## Computed band gaps in crystals that contain germanium

The following 9 crystals that contain germanium are listed with their band gaps, as calculated with HSE06@PBE in the program GPAW. The geometries come from an earlier relaxation with r2SCAN. The mean atomic mass follows from the formula alone and does not come from the calculations.

| crystal | structure | band gap (eV) | mean atomic mass (u) |
|---|---|---|---|
| Ba2GeTeSe2S | Pm | 2.03 | 95 |
| Hf3SiGe2N8 | Pm | 3.32 | 59 |
| Si7Ge4Sn | Cm | 0.74 | 50 |
| ZrGeC2 | R3m | 1.97 | 47 |
| Zr3Ge3N8 | P-6 | 2.75 | 43 |
| Cd2SiGeO6 | R3 | 3.72 | 42 |
| Ge3SnO8 | P2/m | 3.11 | 39 |
| ZnGeO3 | Pnma | 3.84 | 37 |
| Si2GeN4 | R3m | 3.88 | 26 |

The band gap ranges from 0.74 eV for Si7Ge4Sn to 3.88 eV for Si2GeN4. Crystals with a larger band gap tend to have a lower mean atomic mass.

One counterexample is Ba2GeTeSe2S, whose band gap of 2.03 eV is larger than that of Si7Ge4Sn (0.74 eV), although its mean atomic mass, 95 u, is higher than the 50 u of Si7Ge4Sn. Hf3SiGe2N8 is another exception: it has the larger band gap (3.32 eV against 1.97 eV for ZrGeC2), yet its mean atomic mass is higher, at 59 u compared with 47 u. Taking the 3 crystals that contain oxygen as a group, their mean band gap is 3.56 eV. The remaining crystals average 2.45 eV.